Computed outward shift of the neighbours and maximum shift of a host atom for a set of zinc vacancies

We begin with a table of 9 zinc vacancies. It shows the outward shift of the neighbours and maximum shift of a host atom of each crystal, calculated in VASP with PBEsol.

```json
[
  {"crystal": "K4ZnAsP", "crystal structure": "R3m", "defect": "Zn vacancy, cell of 27 atoms", "mean outward shift of neighbours (Å)": -1.0, "max. shift of a host atom (Å)": 1.76},
  {"crystal": "ZnSiAs2", "crystal structure": "I2_12_12_1", "defect": "Zn vacancy, −1% biaxial strain in the (100) plane, cell of 31 atoms", "mean outward shift of neighbours (Å)": -0.3, "max. shift of a host atom (Å)": 0.28},
  {"crystal": "Zn3Te2Se", "crystal structure": "P3m1", "defect": "Zn vacancy (site 4 of 6), cell of 35 atoms", "mean outward shift of neighbours (Å)": -0.2, "max. shift of a host atom (Å)": 0.27},
  {"crystal": "MgZn2Te3", "crystal structure": "P-4m2", "defect": "Zn vacancy (site 2 of 2), cell of 23 atoms", "mean outward shift of neighbours (Å)": -0.2, "max. shift of a host atom (Å)": 0.21},
  {"crystal": "Zn5CdS6", "crystal structure": "P3m1", "defect": "Zn vacancy (site 3 of 5), cell of 35 atoms", "mean outward shift of neighbours (Å)": -0.1, "max. shift of a host atom (Å)": 0.28},
  {"crystal": "Cu2ZnSnS4", "crystal structure": "I-4", "defect": "Zn vacancy, cell of 31 atoms", "mean outward shift of neighbours (Å)": -0.1, "max. shift of a host atom (Å)": 0.11},
  {"crystal": "Zn3Cd2S5", "crystal structure": "R3m", "defect": "Zn vacancy (site 3 of 3), cell of 29 atoms", "mean outward shift of neighbours (Å)": 0.0, "max. shift of a host atom (Å)": 0.26},
  {"crystal": "MgZn4SeS4", "crystal structure": "R3m", "defect": "Zn vacancy (site 4 of 4), cell of 29 atoms", "mean outward shift of neighbours (Å)": 0.0, "max. shift of a host atom (Å)": 0.11},
  {"crystal": "MgZn2O3", "crystal structure": "P-3m1", "defect": "Zn vacancy, cell of 23 atoms", "mean outward shift of neighbours (Å)": 0.1, "max. shift of a host atom (Å)": 0.13}
]
```

- In most cases, a crystal whose outward shift of the neighbours is larger has a maximum shift of a host atom that is smaller.
- The trend does not hold for the Zn vacancy in Zn5CdS6 and the Zn vacancy in MgZn2Te3. Although the outward shift of the neighbours of the Zn vacancy in Zn5CdS6 is larger (-0.1 Å compared with -0.2 Å), its maximum shift of a host atom of 0.28 Å is larger than the 0.21 Å of the Zn vacancy in MgZn2Te3.
- A further exception concerns the Zn vacancy in Zn3Cd2S5 and the Zn vacancy in Cu2ZnSnS4: the Zn vacancy in Zn3Cd2S5 has the larger outward shift of the neighbours (0.0 Å against -0.1 Å), yet its maximum shift of a host atom is larger than that of the Zn vacancy in Cu2ZnSnS4 (0.26 Å against 0.11 Å).